**Crystals of space group I-4 that contain selenium, calculated volume per atom and elastic constant C11**

This page collects calculated volume per atom and elastic constant C11 for 14 crystals of space group I-4 that contain selenium. The calculations used PET-OMat-S+D3(BJ) in UPET.

| crystal | volume per atom (Å³) | C11 (GPa) |
|---|---|---|
| Al4SeC2S | 15.69 | 174 |
| Ga4SeC2S | 16.37 | 164 |
| In4SeC2S | 21.36 | 110 |
| ZnCu2GeSe4 | 21.61 | 89 |
| TiCu2PbSe4 | 24.55 | 66 |
| ZnAl2Se4 | 23.56 | 65 |
| ZnAlGaSe4 | 23.66 | 63 |
| Cu2SiPbSe4 | 24.19 | 63 |
| ZnAlInSe4 | 24.96 | 59 |
| LiGeBSe4 | 21.93 | 58 |
| Cd5Te4Se | 33.42 | 55 |
| Hg5Te4Se | 34.00 | 54 |
| Cu2SnPbSe4 | 26.40 | 53 |
| Mg5Te4Se | 31.44 | 51 |

In this table, the elastic constant C11 tends to drop as the volume per atom rises. TiCu2PbSe4 and LiGeBSe4 go against this tendency. TiCu2PbSe4 has the larger volume per atom (24.55 Å³ against 21.93 Å³), but its elastic constant C11 is higher (66 GPa against 58 GPa).